**Crystals that contain magnesium: electronic permittivity, elastic constant C12 and longitudinal speed of sound**

For 12 crystals that contain magnesium, the electronic permittivity, elastic constant C12 and longitudinal speed of sound were computed at the PBEsol level with the unnamed code. The table gives the results.

```
crystal,structure,electronic relative permittivity,C12 (GPa),longitudinal speed of sound (km/s)
CaMg2Sb2,P-3m1,10.7,29,4.5
MgGa2Se4,I-4,6.9,22,3.7
MgSe,rock salt,6.7,34,5.4
Mg2AlCuSe4,I-42m,6.3,50,4.6
NaMg2AlTe4,I-42m,5.7,27,3.4
MgS,rock salt,5.5,41,7.5
Mg4CdSe2S3,R3m,4.8,46,4.9
KMg2InS4,I-42m,4.7,43,4.2
MgHfO3,R-3,4.0,135,6.0
MgZnO2,R3m,3.9,103,6.6
Ca2MgO3,P-3m1,3.8,79,8.2
MgO,rock salt,3.2,90,9.5
```

- Of all entries, MgHfO3 has the highest elastic constant C12, 135 GPa, and MgGa2Se4 the lowest, 22 GPa.
- The electronic permittivity and the elastic constant C12 tend to move in opposite directions. Where the electronic permittivity is higher, the elastic constant C12 is mostly lower.
- MgSe and NaMg2AlTe4 go against this tendency. MgSe has the higher electronic permittivity (6.7 against 5.7), yet its elastic constant C12, 34 GPa, is higher than that of NaMg2AlTe4, 27 GPa.
- Going down the group in the series MgO 90 GPa, MgS 41 GPa, MgSe 34 GPa, the elastic constant C12 decreases at every step.